The table covers 14 crystals that contain caesium. Their band gaps were obtained from calculations with PBE0 in Quantum ESPRESSO. All calculations start from structures previously relaxed with r2SCAN. The mean atomic mass follows directly from the composition and is not a calculated quantity.

| crystal | band gap (eV) | mean atomic mass (u) |
|---|---|---|
| CsRb2ScF6 (I4/m) | 8.80 | 46.3 |
| CsF (rock salt) | 7.98 | 76.0 |
| CsNa2ScF6 (I4/m) | 7.76 | 33.8 |
| CsKF2 (P4/mmm) | 7.61 | 52.5 |
| Cs3YBr6 (Fm-3m) | 5.95 | 96.7 |
| CsNiF3 (cubic perovskite) | 5.76 | 49.7 |
| Cs2TiCl6 (Fm-3m) | 4.34 | 58.5 |
| CsRbH2 (P4/mmm) | 3.78 | 55.1 |
| Cs3CuO (P6_3/mmc) | 3.08 | 95.7 |
| Cs6CuAgO2 (P-6m2) | 3.03 | 100.1 |
| Cs3AgO (P6_3/mmc) | 2.98 | 104.5 |
| Cs2O (R-3m) | 2.68 | 93.9 |
| CsRbCd2Br6 (Fm-3m) | 2.29 | 92.3 |
| CsCdBr3 (cubic perovskite) | 2.28 | 97.0 |

Where the band gap is larger, the mean atomic mass is usually lower. The trend does not hold for CsF compared with CsNiF3. With a band gap of 7.98 eV against 5.76 eV, CsF still has the higher mean atomic mass, 76.0 u against 49.7 u.

Crystals that contain fluorine, 5 in total, average 7.58 eV in band gap. The remaining crystals average 3.38 eV. The largest band gap belongs to CsRb2ScF6 and the smallest band gap to CsCdBr3.